Substitution energy, change in volume per atom, maximum atomic spin moment and distance to the site's neighbours for a set of sulfur-doped crystals: calculated values

This section reports calculated substitution energy, change in volume per atom, maximum atomic spin moment and distance to the site's neighbours for 6 sulfur-doped crystals. All values were obtained with PBEsol as implemented in GPAW 26.7.0.

```json
[
  {"crystal": "CaF2", "crystal structure": "fluorite", "defect": "S-doped, cell of 24 atoms", "substitution energy (eV)": 7.441, "change in volume (%)": 6.84, "max. spin moment of an atom (μB)": 0.4, "mean distance to neighbours (Å)": 2.5542},
  {"crystal": "Cs2LiInCl4", "crystal structure": "P4mm", "defect": "S-doped, cell of 32 atoms", "substitution energy (eV)": 3.460, "change in volume (%)": -0.14, "max. spin moment of an atom (μB)": 0.4, "mean distance to neighbours (Å)": 2.4108},
  {"crystal": "LiCl", "crystal structure": "rock salt", "defect": "S-doped, cell of 54 atoms", "substitution energy (eV)": 3.452, "change in volume (%)": 0.20, "max. spin moment of an atom (μB)": 0.4, "mean distance to neighbours (Å)": 2.5496},
  {"crystal": "Cs2IBr", "crystal structure": "I4/mmm", "defect": "S-doped, −0.8% biaxial strain in the (001) plane, cell of 32 atoms", "substitution energy (eV)": 3.237, "change in volume (%)": 0.16, "max. spin moment of an atom (μB)": 0.4, "mean distance to neighbours (Å)": 3.7735},
  {"crystal": "Rb2IBr", "crystal structure": "P4/mmm", "defect": "S-doped, cell of 32 atoms", "substitution energy (eV)": 2.840, "change in volume (%)": -1.78, "max. spin moment of an atom (μB)": 0.4, "mean distance to neighbours (Å)": 3.3967},
  {"crystal": "KIF4", "crystal structure": "I4/mcm", "defect": "S-doped, cell of 24 atoms", "substitution energy (eV)": 0.820, "change in volume (%)": -2.50, "max. spin moment of an atom (μB)": 0.4, "mean distance to neighbours (Å)": 1.7936}
]
```

No crystal in the table exceeds the change in volume per atom of S-doped CaF2, which is 6.84 %, and none falls below that of S-doped KIF4, which is -2.50 %. As a rule, the crystals whose change in volume per atom is larger are also those whose substitution energy is higher. The tendency is not without exceptions.

One departure from the trend concerns S-doped LiCl and S-doped Cs2LiInCl4. With a change in volume per atom of 0.20 %, S-doped LiCl lies above S-doped Cs2LiInCl4 at -0.14 %, but its substitution energy, 3.452 eV, is lower than that of S-doped Cs2LiInCl4, 3.460 eV. For the 3 crystals that contain iodine, the change in volume per atom averages -1.37 %. The corresponding figure for the other crystals is 2.30 %.

All defects are treated as neutral, and their energies refer to atoms exchanged with the pure elements.